The table below summarises the work function, mean nearest-neighbour distance and surface energy of 13 films that contain titanium. All values were obtained from PBEsol calculations performed in the unnamed plane-wave code.

| crystal | crystal structure | film | work function (eV) | mean nearest-neighbour distance (Å) | surface energy (J/m²) |
|---|---|---|---|---|---|
| Ti2CoCuSb2(11-20) | R3m | 6.3 Å | 4.358 | 2.4778 | 1.2 |
| Ti2SeS(11-20) | P-6m2 | 8.2 Å | 3.787 | 2.4016 | 1.3 |
| TiNiSi4(11-20) | R-3m | 9.1 Å | 4.677 | 2.3259 | 1.6 |
| LiTiO2(11-20) | R-3m | 8.6 Å | 2.863 | 1.9576 | 1.7 |
| TiAlCu2(110) | Heusler | 8.4 Å | 4.604 | 2.5443 | 2.0 |
| TiSi(010) | Pnma | 10.9 Å | 4.000 | 2.4432 | 2.2 |
| TiPtSi(001) | Pnma | 14.7 Å | 4.338 | 2.4642 | 2.6 |
| HfTiN(010) | Cmmm | 3.7 Å | 3.776 | 2.0846 | 2.7 |
| TiRu2Si(110) | Heusler | 18.9 Å | 4.444 | 2.5417 | 2.8 |
| TiNi4Mo(110) | C2/m | 5.0 Å | 4.497 | 2.4022 | 3.0 |
| TiMoN(110) | I4_1md | 5.9 Å | 3.599 | 1.9615 | 3.0 |
| Ti2VCN2(11-20) | P3m1 | 4.4 Å | 3.739 | 1.9987 | 3.2 |
| TiV2C2(11-20) | R-3m | 8.8 Å | 3.599 | 1.9677 | 3.6 |

TiNiSi4(11-20) shows the largest work function of the set (4.677 eV). At the other end lies LiTiO2(11-20), with 2.863 eV. A larger work function is, for the most part, accompanied by a larger mean nearest-neighbour distance. One exception is TiNiSi4(11-20) relative to Ti2CoCuSb2(11-20). The work function is 4.677 eV for TiNiSi4(11-20) and 4.358 eV for Ti2CoCuSb2(11-20), but the mean nearest-neighbour distance of TiNiSi4(11-20), 2.3259 Å, is smaller than the 2.4778 Å of Ti2CoCuSb2(11-20). Averaged over the 4 crystals that contain silicon, the work function is 4.365 eV. For the other crystals the mean is 3.869 eV.